Lattice parameter a, formation energy and density of crystals of space group P4/mmm that contain ruthenium

For 6 crystals of space group P4/mmm that contain ruthenium, the table gives the lattice parameter a, formation energy and density as calculated with revPBE in SIESTA. Unlike the other columns, the mean atomic mass is fixed by the chemical formula.

| crystal | a (Å) | mean atomic mass (u) | formation energy (eV/atom) | density (g/cm³) |
|---|---|---|---|---|
| AlRuBi2O6 | 3.9127 | 64 | -1.231 | 8.810 |
| TiNbRu2 | 3.1090 | 86 | -0.493 | 9.174 |
| TaNbRu2 | 3.0764 | 119 | -0.290 | 12.122 |
| ZnNiRu2 | 3.7057 | 82 | 0.128 | 10.118 |
| Al2RhRu | 3.0177 | 64 | -0.906 | 7.808 |
| CuRu2 | 4.3524 | 89 | 1.134 | 9.249 |

Crystals with a higher formation energy mostly have a higher density as well. An exception: CuRu2, with a higher formation energy than TaNbRu2 (1.134 eV/atom against -0.290 eV/atom), has a density of 9.249 g/cm³, which is lower than the 12.122 g/cm³ of TaNbRu2. The formation energy ranges from -1.231 eV/atom for AlRuBi2O6 to 1.134 eV/atom for CuRu2.